For 10 crystals of space group Amm2, Young's modulus and formation energy were computed using PBE in VASP 6.6.1, and the results are collected below.

| crystal | Young's modulus (GPa) | formation energy (eV/atom) |
|---|---|---|
| AlGa3Sb2P2 | 91.36 | -0.24 |
| Mg2Zn2TeS3 | 57.98 | -0.94 |
| Ag4SeS | 21.17 | -0.07 |
| ScNbGe2O6 | 70.99 | -2.24 |
| MgCd2HgS4 | 46.83 | -0.70 |
| Al4AsP3 | 113.81 | -0.59 |
| Al4BiP3 | 93.42 | -0.35 |
| Al12SbAsP10 | 112.12 | -0.56 |
| Al3GaSb3P | 80.97 | -0.22 |
| Al3GaSbAs2P | 95.45 | -0.37 |

The Young's modulus ranges from 21.17 GPa for Ag4SeS to 113.81 GPa for Al4AsP3. No clear relation between Young's modulus and formation energy shows up in this table. Splitting the table, the 3 crystals that contain sulfur give a mean Young's modulus of 41.99 GPa, and the remaining ones 94.02 GPa.